Below are 10 crystals that contain platinum. Their elastic constant C12 and transverse speed of sound come from calculations with PET-MAD-S 1.6, run in UPET.

```
crystal              C12 (GPa)  transverse speed of sound (km/s)
PtRu9 (P-6m2)            173.6                              3.24
Ti4PdPt3Sn4 (P-43m)      100.1                              2.42
AlPt3 (Cu3Au type)       168.1                              2.30
TaPtMo2 (P4_2/mmc)       120.7                              2.29
La3Pt3As4 (I-43d)         66.0                              1.98
Ba2AuPtAs2 (P-6m2)        52.4                              1.88
PtPb3TeSe3 (P4/mmm)       14.5                              1.71
Sr2LiPt (R3m)             19.1                              1.58
K2PtCl6 (Fm-3m)           11.3                              1.58
Hg3PtTeSe3 (P4/mmm)       39.5                              1.41
```

PtRu9 has the highest elastic constant C12 in the table, 173.6 GPa. At the other end, K2PtCl6 has the lowest elastic constant C12, 11.3 GPa. Sorting the rows by transverse speed of sound reveals a pattern. Crystals whose transverse speed of sound is higher tend to have an elastic constant C12 that is higher, though not in every case. PtPb3TeSe3 and Hg3PtTeSe3 go against this tendency. PtPb3TeSe3 has the higher transverse speed of sound of the two (1.71 km/s and 1.41 km/s), but its elastic constant C12 of 14.5 GPa is lower than that of Hg3PtTeSe3, which is 39.5 GPa.